The following values of gap between filled and empty levels, outward shift of the neighbours and maximum shift of a host atom for 11 point defects in crystals that contain oxygen are calculated, not measured. The calculations used PBEsol as implemented in VASP.

\begin{tabular}{lrrrrr}
\hline
crystal & crystal structure & defect & gap between filled and empty levels (eV) & mean outward shift of neighbours (Å) & max. shift of a host atom (Å) \\
\hline
NiO & R-3m & Ni vacancy, cell of 27 atoms & 0.000 & 0.175 & 0.177 \\
LiTa2AgO6 & R3 & Ta vacancy (site 1 of 2), cell of 39 atoms & 0.000 & 0.148 & 0.919 \\
YScTa2O8 & P2 & Sc-on-Ta antisite (site 2 of 2), cell of 24 atoms & 0.000 & 0.093 & 0.121 \\
Mg2ZnO3 & P-3m1 & Zn vacancy, cell of 23 atoms & 0.000 & 0.083 & 0.094 \\
BaSr2Ti3O9 & P4/mmm & Ba-on-Sr antisite, cell of 30 atoms & 1.807 & 0.024 & 0.045 \\
BaSr2Hf3O9 & P4/mmm & Ba-on-Sr antisite, cell of 30 atoms & 3.587 & 0.023 & 0.038 \\
CaTi2PbO6 & Pmm2 & O vacancy (site 1 of 4), cell of 29 atoms & 0.000 & 0.011 & 0.171 \\
MgZn2O3 & Immm & Mg-on-Zn antisite, cell of 30 atoms & 1.851 & -0.023 & 0.027 \\
Mg2Ga3InO8 & R-3m & O vacancy (next to 2 Ga, 1 In and 1 Mg), cell of 27 atoms & 1.409 & -0.035 & 0.386 \\
ScAl3O6 & Cm & O vacancy (next to 1 Al and 2 Sc), cell of 29 atoms & 1.169 & -0.111 & 0.190 \\
SiO2 & I-42d & O vacancy, cell of 23 atoms & 5.502 & -0.320 & 0.697 \\
\hline
\end{tabular}

Crystals with a larger outward shift of the neighbours generally have a smaller gap between filled and empty levels, though not without exception. The Ba-on-Sr antisite in BaSr2Hf3O9 and the O vacancy in ScAl3O6 run against this trend. The outward shift of the neighbours of the Ba-on-Sr antisite in BaSr2Hf3O9 is larger (0.023 Å versus -0.111 Å), while its gap between filled and empty levels is larger (3.587 eV versus 1.169 eV).